For this report, the longitudinal speed of sound, elastic constant C33 and minimum direct gap of 10 crystals of three elements were calculated with PBEsol using VASP, and the results are collected in the following table.

```
crystal    structure  longitudinal speed of sound (km/s)  C33 (GPa)  minimum direct gap (eV)
Be5SeS4        I-4m2                                7.89        153                    2.798
LiSbTe2        P-3m1                                3.30         50                    0.752
Cs5Sr2Sb3     I4/mmm                                2.52         25                    0.378
CsGeF3           R3c                                2.13         35                    4.096
NbCu3Se4       I-42m                                3.96         91                    0.352
NaNbO3           R-3                                5.68         96                    4.126
KCu3O2          R-3m                                3.93         57                    1.511
Ge2TeSe          R3m                                3.85         57                    0.413
ZnSO4            I-4                                3.39         36                    5.184
YScN2          P-4m2                                6.53        144                    1.929
```

At 7.89 km/s, the longitudinal speed of sound of Be5SeS4 is the highest in the table, whereas CsGeF3 has the lowest longitudinal speed of sound, with 2.13 km/s. There is a tendency in the table for a higher elastic constant C33 to go together with a higher longitudinal speed of sound, even if not every crystal fits it. When LiSbTe2 and ZnSO4 are compared, the tendency is reversed: LiSbTe2 has the higher elastic constant C33, 50 GPa against 36 GPa, yet its longitudinal speed of sound is lower, 3.30 km/s against 3.39 km/s.